Calculated lattice parameter a and Young's modulus for crystals of space group Pm-3m that contain bromine

With PET-OMAD-S in UPET 0.3.1, the lattice parameter a and Young's modulus were calculated for 9 crystals of space group Pm-3m that contain bromine. The results are listed in the table.

```
crystal   a (Å)  Young's modulus (GPa)
Rb4BrCl3   6.63                     20
K4BrCl3    6.33                     24
CsRb3Br4   6.95                     17
Li4BrCl3   5.17                     53
RbNa3Br4   6.27                     25
Na4BrCl3   5.70                     36
KNa3Br4    6.13                     27
Li4I3Br    5.80                     38
RbK3Br4    6.64                     19
```

At the top of the range in Young's modulus stands Li4BrCl3, with 53 GPa. At the bottom stands CsRb3Br4, with 17 GPa. On the whole, the Young's modulus is lower in crystals whose lattice parameter a is larger. The trend is not without exceptions. Li4I3Br is an exception. Its lattice parameter a is larger than that of Na4BrCl3 (5.80 Å against 5.70 Å). Yet its Young's modulus, 38 GPa, is higher than that of Na4BrCl3, 36 GPa.